## Calculated bulk modulus and minimum direct gap of crystals that contain lithium

For 6 crystals that contain lithium, we collect here the bulk modulus and minimum direct gap as obtained from r2SCAN+D3(BJ) calculations carried out in the unnamed plane-wave code.

```
crystal,bulk modulus (GPa),minimum direct gap (eV)
Sr3LiTaO6 (R-3c),105,4.4
Sr3LiNbO6 (R-3c),104,3.9
Sr3LiSbO6 (R-3c),102,4.5
LiCuS (half-Heusler),78,1.5
LiAsBr4 (C2/m),18,2.4
LiAsI4 (C2/m),16,1.7
```

Among these crystals, Sr3LiTaO6 has the highest bulk modulus, at 105 GPa, while LiAsI4 has the lowest, at 16 GPa. A higher bulk modulus generally goes along with a larger minimum direct gap in this set. An example of an exception is provided by Sr3LiTaO6 and Sr3LiSbO6. The bulk modulus is higher for Sr3LiTaO6 (105 GPa) than for Sr3LiSbO6 (102 GPa), but the minimum direct gap is smaller for Sr3LiTaO6, at 4.4 eV against 4.5 eV.